## Values of density, minimum direct gap, effective electron mass and mean nearest-neighbour distance for crystals of space group P-6m2

Each row of the table is one of 6 crystals of space group P-6m2. The columns hold density, minimum direct gap, effective electron mass and mean nearest-neighbour distance, and these were computed in VASP with rev-vdW-DF2.

\begin{tabular}{lrrrr}
\hline
crystal & density (g/cm³) & minimum direct gap (eV) & electron mass (mₑ) & mean nearest-neighbour distance (Å) \\
\hline
MoSeS & 5.99 & 0.8 & 0.640 & 2.475 \\
B4AsN3 & 2.92 & 0.3 & 0.066 & 1.625 \\
GaB5P3N3 & 2.71 & 0.7 & 0.332 & 1.752 \\
WSeS & 8.48 & 0.9 & 0.447 & 2.482 \\
MgSnS2 & 2.94 & 0.5 & 0.247 & 2.509 \\
Ge3SnI8 & 4.73 & 1.9 & 0.758 & 3.101 \\
\hline
\end{tabular}

Most crystals with a larger minimum direct gap also have a higher density. This is a tendency, not a strict rule. GaB5P3N3 and B4AsN3 go against this tendency. GaB5P3N3 has the larger minimum direct gap of the two (0.7 eV and 0.3 eV), but its density of 2.71 g/cm³ is lower than that of B4AsN3, which is 2.92 g/cm³. For the density, the two ends of the range are WSeS and GaB5P3N3. WSeS sits at the top with 8.48 g/cm³, and GaB5P3N3 sits at the bottom with 2.71 g/cm³.